Results for films with (11-20) faces that contain arsenic: electron affinity, surface energy, ionisation energy and minimum direct gap

The following table holds electron affinity, surface energy, ionisation energy and minimum direct gap of 14 films with (11-20) faces that contain arsenic, as computed with PBEsol in SIESTA.

```
crystal,crystal structure,film,electron affinity (eV),surface energy (J/m²),ionisation energy (eV),minimum direct gap (eV)
AlB4As5(11-20),R3m,7.0 Å,4.59,1.110,5.1,0.8
In5As2P3(11-20),R3m,6.3 Å,4.51,0.682,5.0,0.8
GaAs(11-20),wurtzite,6.0 Å,4.42,0.665,5.3,1.3
In3Sb2As(11-20),P3m1,6.8 Å,4.40,0.496,4.7,0.6
GaAlAs2(11-20),R3m,10.1 Å,4.36,0.785,5.1,1.2
GaInBiAs(11-20),P3m1,6.5 Å,4.12,0.426,4.6,0.9
Al3Ga2SbAs4(11-20),R3m,8.2 Å,4.10,0.703,5.0,1.3
Ga3Sb2As(11-20),P3m1,8.5 Å,3.83,0.564,4.6,1.0
AlAs(11-20),wurtzite,12.0 Å,3.80,0.766,5.4,1.6
In5As3N2(11-20),R3m,4.0 Å,3.70,0.370,5.2,1.5
Ga3SbAs2(11-20),P3m1,4.1 Å,3.61,0.505,5.0,1.7
Al2GaSbAs2(11-20),P3m1,4.1 Å,3.57,0.579,5.2,1.8
CaZn2SbAs(11-20),P3m1,4.3 Å,2.87,0.638,4.6,1.8
K2Be2AsP(11-20),P-6m2,7.6 Å,2.05,0.752,3.5,1.4
```

The table shows the electron affinity mostly running against the minimum direct gap: larger minimum direct gap, smaller electron affinity. GaAs(11-20) and GaInBiAs(11-20) do not fit the tendency. With the larger minimum direct gap (1.3 eV against 0.9 eV), GaAs(11-20) still has the larger electron affinity (4.42 eV against 4.12 eV). Among these crystals, 4 contain indium. Their minimum direct gap averages 0.9 eV, while the rest average 1.4 eV.